We calculated the density of states near the Fermi level and maximum atomic spin moment of 10 point defects in crystals that contain cobalt with PBE, using the unnamed code, and collected the results in the table below.

| crystal | crystal structure | defect | DOS within 0.4 eV of the Fermi level (states/eV per atom) | max. spin moment of an atom (μB) |
|---|---|---|---|---|
| AlCo | P2_13 | Al-on-Co antisite, cell of 32 atoms | 0.81 | 0.363 |
| Co2Si | Pnma | B interstitial, cell of 25 atoms | 0.83 | 0.522 |
| CoNiGe2 | Pmc2_1 | 12.5% Fe, +2% biaxial strain in the (100) plane | 0.47 | 1.028 |
| TaNbCoRu5 | Immm | Mn-doped, cell of 32 atoms | 1.12 | 1.626 |
| Co2Cu3 | R-3m | 25% Ni | 0.86 | 1.643 |
| Co3W | P6_3/mmc | Co-on-W antisite, cell of 24 atoms | 0.91 | 1.966 |
| LuMnCoSi2 | I-4m2 | Ti-doped, cell of 25 atoms | 0.78 | 2.180 |
| MnFe2Co | P2/m | 25% Ni | 1.20 | 2.635 |
| Fe2CoNi5 | Pmmm | Fe-on-Co antisite, cell of 32 atoms | 0.79 | 2.845 |
| Fe3CoNi3Pt5 | P2/m | 8.33% Al | 0.82 | 3.170 |

MnFe2Co with 25% Ni has the highest density of states near the Fermi level in the table, at 1.20 states/eV per atom. CoNiGe2 with 12.5% Fe has the lowest density of states near the Fermi level, at 0.47 states/eV per atom. There is no obvious link between the maximum atomic spin moment and the density of states near the Fermi level here. In the table, 3 crystals contain nickel. Their mean density of states near the Fermi level is 0.69 states/eV per atom, compared with 0.93 states/eV per atom for the rest.